## Computed change in volume per atom and distance to the site's neighbours for carbon-doped crystals

For 12 carbon-doped crystals, we calculated the change in volume per atom and distance to the site's neighbours with SevenNet-0 in SevenNet, and the results are collected in the table below.

```
crystal  crystal structure                                                               defect  change in volume (%)  mean distance to neighbours (Å)
SiGe6Sn                R3m                                            C-doped, cell of 32 atoms                  −3.9                            2.058
Sc3AlN4               Pmmm  C-doped, +0.75% biaxial strain in the (100) plane, cell of 32 atoms                   0.5                            2.208
InN              rock salt                                            C-doped, cell of 32 atoms                   0.2                            2.335
Zr3HfN4               Pmmm                                            C-doped, cell of 32 atoms                   0.5                            2.286
GaAl3N4               P3m1                                            C-doped, cell of 32 atoms                   1.1                            1.937
AlIn5N6               P3m1                                            C-doped, cell of 36 atoms                   0.7                            2.179
InP                  I-4m2   C-doped, −1.5% biaxial strain in the (001) plane, cell of 32 atoms                  −1.6                            2.237
Sc5AlN6               C2/m                                            C-doped, cell of 24 atoms                   1.6                            2.254
GaAlN2                P3m1                                            C-doped, cell of 32 atoms                   0.9                            1.952
Ga2AsP                  C2                                            C-doped, cell of 36 atoms                  −2.6                            2.079
In3As2P               P3m1                                            C-doped, cell of 24 atoms                  −2.8                            2.256
TaNb2N3              P-6m2                                            C-doped, cell of 24 atoms                   0.5                            2.237
```

The change in volume per atom and the distance to the site's neighbours do not appear to be related in any systematic way here. Separating the 8 crystals that contain nitrogen from the rest gives mean changes in volume per atom of 0.8 % and −2.7 %, respectively.